The table below lists the density of states near the Fermi level, formation energy and volume per atom of 8 crystals of space group P-6m2, calculated with rev-vdW-DF2 in VASP. The mean atomic mass column is taken from the formula rather than from the calculations.

| crystal | DOS within 0.2 eV of the Fermi level (states/eV per atom) | formation energy (eV/atom) | volume per atom (Å³) | mean atomic mass (u) |
|---|---|---|---|---|
| HfMoTe4 | 0.302 | −0.425 | 27.5 | 130.8 |
| HfTeSe | 0.348 | −0.904 | 27.3 | 128.4 |
| ReMoTe2Se2 | 0.493 | −0.159 | 23.1 | 115.9 |
| ReWTe2S2 | 0.323 | −0.183 | 21.6 | 114.9 |
| VMnTe4 | 0.664 | −0.198 | 25.0 | 102.7 |
| NbMoSe4 | 0.473 | −0.766 | 21.2 | 84.1 |
| RuWP2Cl2 | 0.462 | −0.127 | 17.5 | 69.6 |
| HgSiPN | 0.899 | 1.183 | 19.6 | 68.4 |

In terms of density of states near the Fermi level, the extremes are HgSiPN (0.899 states/eV per atom) and HfMoTe4 (0.302 states/eV per atom). Crystals with a higher mean atomic mass generally have a lower density of states near the Fermi level, although the trend is not without exceptions.

ReMoTe2Se2 and RuWP2Cl2 go against this tendency. ReMoTe2Se2 has the higher mean atomic mass (115.9 u against 69.6 u), yet its density of states near the Fermi level is higher (0.493 states/eV per atom against 0.462 states/eV per atom). RuWP2Cl2 and HgSiPN have almost the same mean atomic mass (69.6 u and 68.4 u) but clearly different values of density of states near the Fermi level (0.462 states/eV per atom and 0.899 states/eV per atom). The 5 crystals that contain tellurium have a mean density of states near the Fermi level of 0.426 states/eV per atom, compared with 0.611 states/eV per atom for the rest.